### Gap between filled and empty levels, outward shift of the neighbours and maximum shift of a host atom for a set of point defects in crystals that contain zinc

The table lists the gap between filled and empty levels, outward shift of the neighbours and maximum shift of a host atom of 13 point defects in crystals that contain zinc, calculated with PBEsol in VASP.

```
crystal      crystal structure                                                                                defect  gap between filled and empty levels (eV)  mean outward shift of neighbours (Å)  max. shift of a host atom (Å)
Zn2Hg2Te3S                  Pm                                            Te vacancy (site 2 of 3), cell of 31 atoms                                      0.44                                -0.481                           0.89
Mg2Zn3O5                 I-4m2                                     Mg-on-Zn antisite (site 1 of 2), cell of 50 atoms                                      1.43                                -0.009                           0.02
Mg2Zn4Te3S3               P3m1                                      S-on-Te antisite (site 2 of 3), cell of 36 atoms                                      0.73                                -0.236                           0.32
Zn3Cd2HgTe6               P3m1                                     Te-on-Zn antisite (site 1 of 3), cell of 36 atoms                                      0.33                                 0.326                           0.41
ZnHgSeS                   P3m1                                                    Se-on-S antisite, cell of 36 atoms                                      0.00                                 0.091                           0.09
Mg6ZnO7                   C2/m                                     Zn-on-Mg antisite (site 2 of 3), cell of 42 atoms                                      3.45                                 0.027                           0.03
ZnS                     P6_3mc  Zn vacancy (site 1 of 2), −1.5% biaxial strain in the (0001) plane, cell of 31 atoms                                      0.00                                -0.097                           0.14
ZnSnO3                     R32                                                   Zn-on-Sn antisite, cell of 40 atoms                                      0.00                                 0.017                           0.12
HgZnTe2                    R3m                                                   Te-on-Zn antisite, cell of 28 atoms                                      0.34                                 0.271                           0.42
MgZn5Te6                    Cm                                            Te vacancy (site 6 of 6), cell of 23 atoms                                      0.92                                -0.290                           0.84
Zn2CdSeS2                 Imm2                                     Cd-on-Zn antisite (next to 4 S), cell of 30 atoms                                      1.16                                 0.166                           0.18
Zn4HgSe2S3                 R3m                                      Se-on-S antisite (site 3 of 3), cell of 30 atoms                                      0.22                                 0.087                           0.10
ZnSiN2                     R3m         Zn-on-Si antisite, −1.2% biaxial strain in the (0001) plane, cell of 28 atoms                                      0.00                                 0.219                           0.22
```

Comparing the gap between filled and empty levels with the outward shift of the neighbours, no clear pattern appears in these data. The largest outward shift of the neighbours belongs to the Te-on-Zn antisite in Zn3Cd2HgTe6, at 0.326 Å. The smallest outward shift of the neighbours belongs to the Te vacancy in Zn2Hg2Te3S, at -0.481 Å.